I calculated the density of states near the Fermi level and work function of 6 films with (100) faces that contain antimony with LDA, using SIESTA, and the values are collected below. The crystal structures had been relaxed with PBEsol before these calculations.

| crystal | crystal structure | film | DOS within 0.2 eV of the Fermi level (states/eV per atom) | work function (eV) |
|---|---|---|---|---|
| Co2Sb(100) | P4/nmm | 3.7 Å | 1.3 | 4.52 |
| Mn2Sb(100) | P4/nmm | 5.8 Å | 1.1 | 4.20 |
| NaMnSb(100) | P4/nmm | 10.8 Å | 0.8 | 3.41 |
| TiGeSb(100) | P4/nmm | 7.4 Å | 0.8 | 4.28 |
| Nb2SbAsP2(100) | – | 8 Å, Sb at the surface | 0.5 | 3.97 |
| Rb4K11Ba6Sb9(100) | – | 9 Å, Rb at the surface | 0.2 | 1.78 |

Co2Sb(100) has the largest work function in the table (4.52 eV), and Rb4K11Ba6Sb9(100) has the smallest work function (1.78 eV). The work function and the density of states near the Fermi level tend to go together: a larger work function mostly comes with a higher density of states near the Fermi level. Compared with Mn2Sb(100), TiGeSb(100) has a larger work function (4.28 eV against 4.20 eV) and still a density of states near the Fermi level that is lower (0.8 states/eV per atom against 1.1 states/eV per atom).